# The mean nearest-neighbour distance, energy above the bulk and layer spacing of sheets that contain iodine as calculated

The table below lists 10 sheets that contain iodine together with their mean nearest-neighbour distance, energy above the bulk and layer spacing, all of which were calculated with PET-OMat-S+D3(BJ) in UPET 0.3.1.

| crystal | form | mean nearest-neighbour distance (Å) | energy above the bulk (J/m²) | layer spacing (Å) |
|---|---|---|---|---|
| HfIN | 3 layers | 2.4398 | 0.39 | 10.3929 |
| PbI2 | 2 layers | 3.2407 | 0.20 | 7.0055 |
| CdI2 | 3 layers | 3.0025 | 0.22 | 6.8703 |
| SbI3 | 2 layers | 3.0215 | 0.22 | 6.8584 |
| MgCdI4 | 4 layers | 2.9369 | 0.22 | 6.8468 |
| CrI2 | 2 layers | 2.7302 | 0.27 | 6.6205 |
| GaCuI4 | 3 layers | 2.7454 | 0.31 | 6.5283 |
| ZrPI | 4 layers | 2.6965 | 0.50 | 6.2965 |
| NiICl | 2 layers | 2.5253 | 0.35 | 5.9104 |
| SI2O6 | 2 layers | 1.7186 | 0.25 | 4.1574 |

The two ends of the table in energy above the bulk are ZrPI, with 0.50 J/m², and PbI2, with 0.20 J/m², the former having the highest energy above the bulk and the latter the lowest energy above the bulk. Crystals with a higher energy above the bulk tend to have a smaller mean nearest-neighbour distance, although this is a tendency rather than a strict rule. Compare ZrPI with SI2O6: ZrPI has the higher energy above the bulk, 0.50 J/m² against 0.25 J/m², while its mean nearest-neighbour distance of 2.6965 Å is larger than the 1.7186 Å of SI2O6.